ABINIT was used with PBE to calculate lattice parameter a, Fermi velocity and density of states near the Fermi level. The calculations cover 15 crystals with the bcc structure. The table below gives the results.

```
crystal  a (Å)  mean Fermi velocity (×10⁵ m/s)  DOS within 0.2 eV of the Fermi level (states/eV per atom)
Ru        3.05                           3.621                                                       2.00
Cs        6.16                           5.470                                                       1.28
Li        3.44                           8.388                                                       0.48
Ag        3.30                          13.716                                                       0.29
Sc        3.68                           2.241                                                       2.59
Na        4.20                          10.873                                                       0.46
Ti        3.26                           2.957                                                       2.32
Ba        5.04                           3.711                                                       1.26
In        3.81                          14.483                                                       0.48
Sb        3.79                          13.941                                                       0.64
Ta        3.32                           5.872                                                       1.35
Bi        3.98                          13.141                                                       0.68
Al        3.23                          16.125                                                       0.42
Au        3.30                          13.685                                                       0.29
Rb        5.67                           7.340                                                       0.90
```

The lattice parameter a does not follow the density of states near the Fermi level in any clear way here. The lattice parameter a is largest for Cs (6.16 Å) and smallest for Ru (3.05 Å).